## Crystals that contain strontium: density of states near the Fermi level, shear modulus and Poisson's ratio

The table lists the density of states near the Fermi level, shear modulus and Poisson's ratio of 9 crystals that contain strontium, calculated with PBEsol in VASP.

```
crystal     structure  DOS within 0.2 eV of the Fermi level (states/eV per atom)  shear modulus (GPa)  Poisson's ratio
SrPd2     cubic Laves                                                       0.48                   38           0.3249
SrRh2P2        I4/mmm                                                       0.58                   43           0.3030
SrAg2Ge2       I4/mmm                                                       0.30                   37           0.2844
SrIr2     cubic Laves                                                       1.02                   59           0.3434
SrAl2          P6/mmm                                                       0.54                   27           0.1942
SrCo2     cubic Laves                                                       1.54                   16           0.4085
SrCu2Si2       I4/mmm                                                       0.32                   61           0.2346
SrPt2O6         P-31m                                                       1.10                   36           0.3371
Sr2PdSe3         Immm                                                       0.47                   23           0.3029
```

The density of states near the Fermi level and the Poisson's ratio tend to rise together: a higher density of states near the Fermi level usually comes with a higher Poisson's ratio. SrAl2 runs against this tendency: its density of states near the Fermi level is higher than that of SrAg2Ge2 (0.54 states/eV per atom against 0.30 states/eV per atom), yet its Poisson's ratio is lower (0.1942 against 0.2844). The lowest density of states near the Fermi level belongs to SrAg2Ge2 (0.30 states/eV per atom), the highest density of states near the Fermi level to SrCo2 (1.54 states/eV per atom).